# Calculated band gaps for crystals that contain boron

The following table holds calculated values of the band gaps for 6 crystals that contain boron. The calculations were done with PBEsol in GPAW 26.7.0. Before these calculations, the structures were relaxed with PBE. The column with the mean atomic mass is given by the formula alone and is not a calculated result. Measured band gaps are usually larger than those calculated with PBEsol.

| crystal | structure | band gap (eV) | mean atomic mass (u) |
|---|---|---|---|
| LaPt2B | P6_222 | 0.000 | 134.97 |
| GaBSbAs | P3m1 | 0.000 | 69.30 |
| TiCrMo2B4 | Amm2 | 0.000 | 41.88 |
| Be2TlBO3F2 | R32 | 4.412 | 35.47 |
| GaBPN | P3m1 | 0.382 | 31.38 |
| B3As3N8 | Pm | 0.929 | 26.38 |

Where the band gap is larger, the mean atomic mass is mostly lower. Against this tendency, Be2TlBO3F2 has a larger band gap than GaBPN (4.412 eV against 0.382 eV) and still a higher mean atomic mass (35.47 u against 31.38 u).